Mean nearest-neighbour distance, net spin moment per atom and density for crystals of four elements

6 crystals of four elements are listed below with their mean nearest-neighbour distance, net spin moment per atom and density. All values were calculated with PBEsol in SIESTA.

```
crystal      structure  mean nearest-neighbour distance (Å)  net moment per atom (μB)  density (g/cm³)
MnZnCd2Te4          Cm                                 2.71                      0.62             5.57
Sr3Mn2Br2O5     I4/mmm                                 2.30                      0.67             5.18
NbFePb2O6       P4/mmm                                 2.12                      0.39             8.68
Sr2NbRuO6         I4/m                                 2.11                      0.10             6.24
ZrHf2VO8          C2/m                                 2.11                      0.08             8.44
Sr2FeRuO6        Fm-3m                                 2.09                      0.62             6.09
```

In most cases, the net spin moment per atom is smaller where the density is higher. One case against the trend: for NbFePb2O6 the density is 8.68 g/cm³ and the net spin moment per atom is 0.39 μB, for Sr2NbRuO6 the density is 6.24 g/cm³ and the net spin moment per atom is 0.10 μB. The higher density here comes with the larger net spin moment per atom. Whether each crystal can actually be made is not settled by these calculations. Some are known only on paper.